**Computed values of formation energy, lattice parameter a and density in crystals of space group P4_132**

Below are formation energy, lattice parameter a and density for 6 crystals of space group P4_132. Every value is a calculated result. The calculations used PET-OMat-S and were run in UPET.

```
crystal	formation energy (eV/atom)	a (Å)	density (g/cm³)
BaSi2	-0.305	6.7719	4.139
CaSi2	-0.313	6.3799	2.462
V3In2N	-0.128	6.9794	7.745
SrSi2	-0.343	6.5601	3.383
V3Ga2N	-0.620	6.6043	7.062
V3Al2N	-0.643	6.6280	5.037
```

Crystals with a higher density mostly have a larger lattice parameter a as well. The tendency does not hold for every pair. For V3Ga2N, the density is higher than for BaSi2 (7.062 g/cm³ and 4.139 g/cm³), but the lattice parameter a is smaller (6.6043 Å and 6.7719 Å). The lattice parameter a ranges from 6.3799 Å for CaSi2 to 6.9794 Å for V3In2N.